The table lists the band gaps of 17 crystals that contain bismuth, calculated with PBEsol in Quantum ESPRESSO. Prior relaxation of the structures used PBE. The mean atomic mass is not a calculated result but follows from the chemical formula.

<table>
<tr><th>crystal</th><th>band gap (eV)</th><th>mean atomic mass (u)</th></tr>
<tr><td>Al3BiO6 (R3)</td><td>2.63</td><td>39</td></tr>
<tr><td>YAl2BiO6 (R32)</td><td>2.55</td><td>45</td></tr>
<tr><td>Ti2RuBiO6 (R3)</td><td>0.00</td><td>50</td></tr>
<tr><td>NaZr2BiO6 (P4mm)</td><td>2.70</td><td>51</td></tr>
<tr><td>Fe2RuBiO6 (R3)</td><td>0.00</td><td>52</td></tr>
<tr><td>LiBiO3 (R-3)</td><td>1.07</td><td>53</td></tr>
<tr><td>Sr2NbBiO6 (P4/mmm)</td><td>0.00</td><td>57</td></tr>
<tr><td>TiBiO3 (R3m)</td><td>0.00</td><td>61</td></tr>
<tr><td>Ga2BiN3 (P3m1)</td><td>0.00</td><td>65</td></tr>
<tr><td>Ca3BiN (Pm-3m)</td><td>0.38</td><td>69</td></tr>
<tr><td>NbPb2BiO6 (P4/mmm)</td><td>0.00</td><td>81</td></tr>
<tr><td>Ti2AlBi (Pmma)</td><td>0.00</td><td>83</td></tr>
<tr><td>Ba2TaBiS6 (R-3)</td><td>0.83</td><td>86</td></tr>
<tr><td>Ca2Mg4Bi3Sb (Cm)</td><td>0.62</td><td>93</td></tr>
<tr><td>K4AgAuBiSb (Cm)</td><td>1.00</td><td>99</td></tr>
<tr><td>K4AgAuBi2 (C2/m)</td><td>0.75</td><td>110</td></tr>
<tr><td>NaBiTe2 (R-3m)</td><td>0.97</td><td>122</td></tr>
</table>

A nearly equal mean atomic mass does not imply a similar band gap: Ti2RuBiO6 and NaZr2BiO6 show 50 u and 51 u, but 0.00 eV and 2.70 eV. Knowing the mean atomic mass of a crystal in this table says little about its band gap. Crystals that contain aluminium, 3 in number, average 1.73 eV in band gap, while the rest average 0.59 eV.